### Computed maximum gap near the Fermi level, maximum shift of a host atom and defect formation energy for arsenic vacancies in crystals that contain arsenic

All values in the table were calculated with PBEsol in GPAW and give the maximum gap near the Fermi level, maximum shift of a host atom and defect formation energy of 8 arsenic vacancies in crystals that contain arsenic.

```
crystal,crystal structure,defect,max. gap near the Fermi level (eV),max. shift of a host atom (Å),defect formation energy (eV)
As2Se3,–,"As vacancy, sheet, cell of 29 atoms",0.89,0.925,1.3
Al5InAs6,Cm,"As vacancy (site 2 of 6), cell of 23 atoms",0.29,1.033,2.5
Ga3In4As7,C2,"As vacancy (next to 2 Ga and 2 In), cell of 27 atoms",0.40,0.871,2.6
BeSiAs2,I-42d,"As vacancy, cell of 31 atoms",0.27,0.345,3.2
AlGa4As5,I-4,"As vacancy (next to 4 Ga), cell of 29 atoms",0.35,0.373,3.3
Al2GaAs3,Cm,"As vacancy (site 3 of 6), cell of 35 atoms",0.44,0.550,3.5
Al4GaAs5,Imm2,"As vacancy (next to 2 Al and 2 Ga), cell of 29 atoms",0.56,0.337,3.6
Al5As3P2,Cm,"As vacancy (site 1 of 3), cell of 29 atoms",0.64,0.379,3.9
```

The defect formation energy is highest for the As vacancy in Al5As3P2 (3.9 eV) and lowest for the As vacancy in As2Se3 (1.3 eV). A larger maximum shift of a host atom mostly goes with a lower defect formation energy. Against this tendency, the As vacancy in Al2GaAs3 has a larger maximum shift of a host atom than the As vacancy in BeSiAs2 (0.550 Å and 0.345 Å) and still a higher defect formation energy (3.5 eV and 3.2 eV). For the 5 crystals that contain aluminium, the mean defect formation energy is 3.4 eV, compared with 2.4 eV for the rest.

All defects are neutral. Their energies are given for exchange of atoms with the pure elements.